## Calculated density and volume per atom for crystals that contain arsenic

The table lists density and volume per atom for 11 crystals that contain arsenic, calculated at the GFN1-xTB level with tblite. The mean atomic mass is not a calculated result but follows from the formula.

```
crystal       structure  mean atomic mass (u)  density (g/cm³)  volume per atom (Å³)
GaInAs2            Pmm2                 83.60              5.5                 25.03
AlGa7SbAs5P2         Pm                 67.09              4.7                 23.92
AlGa5As6           Pmm2                 68.76              4.8                 23.65
AlAs           P4_2/mnm                 50.95              3.7                 22.95
AlGa3As2P2           Pm                 55.99              4.1                 22.71
AlGa3As2P2         Amm2                 55.99              4.1                 22.70
Al5GaAs6             Pm                 54.51              4.1                 22.05
Al4As3N           I-42m                 43.34              3.9                 18.63
AlB4AsN4             Cm                 20.12              2.7                 12.45
AlB6AsN6           Fmm2                 17.91              2.6                 11.44
B3AsN2            P-6m2                 22.56              3.4                 10.91
```

- A larger volume per atom generally goes with a higher mean atomic mass across these crystals.
- The tendency does not hold for AlAs and AlGa3As2P2 (Amm2). With a larger volume per atom (22.95 Å³ against 22.70 Å³), AlAs still has a lower mean atomic mass (50.95 u against 55.99 u).
- GaInAs2 has the largest volume per atom in the table (25.03 Å³), and B3AsN2 has the smallest volume per atom (10.91 Å³).
- For the 3 crystals that contain boron, the mean volume per atom comes to 11.60 Å³, while the other crystals give 22.70 Å³.

Not every crystal listed here has necessarily been made. Some are known only from calculations, which cannot show whether synthesis is possible.